For 15 crystals of three elements we have calculated the minimum direct gaps with r2SCAN, using VASP 6.6.1, and the results are collected in the following table. The crystal structures used here had been relaxed beforehand with PBEsol. We should add that the mean atomic mass does not come from the calculations, since it is fixed by the chemical formula alone.

| crystal | structure | minimum direct gap (eV) | mean atomic mass (u) |
|---|---|---|---|
| ZrSi3O8 | P-4m2 | 5.278 | 25.29 |
| Zr3HfO8 | Pmm2 | 4.794 | 48.35 |
| Hf2SnO6 | C2 | 4.230 | 63.52 |
| Al5InN6 | C2/m | 4.126 | 27.81 |
| Rb3TaO8 | I-42m | 4.059 | 47.11 |
| TiGeO4 | I4_1/a | 3.039 | 30.75 |
| HfGe3O8 | Cm | 2.845 | 43.70 |
| Al3As2P | P3m1 | 2.707 | 43.63 |
| Sc3AlN4 | R-3m | 1.909 | 27.23 |
| Al5C3N | P6_3mc | 1.887 | 20.55 |
| Ta3VO10 | Pm | 1.871 | 53.84 |
| ReTeS | F-43m | 0.767 | 115.29 |
| ZrHfSe4 | P-4m2 | 0.684 | 97.60 |
| Li4PbN2 | I4_1/amd | 0.516 | 37.57 |
| InB2P3 | Imm2 | 0.342 | 38.23 |

The minimum direct gap ranges from 0.342 eV for InB2P3 up to 5.278 eV for ZrSi3O8. Setting the minimum direct gap beside the mean atomic mass, we see no recognizable trend in the values of this table. Among the crystals, 7 contain oxygen. Their minimum direct gap averages 3.731 eV, and that of the others averages 1.617 eV.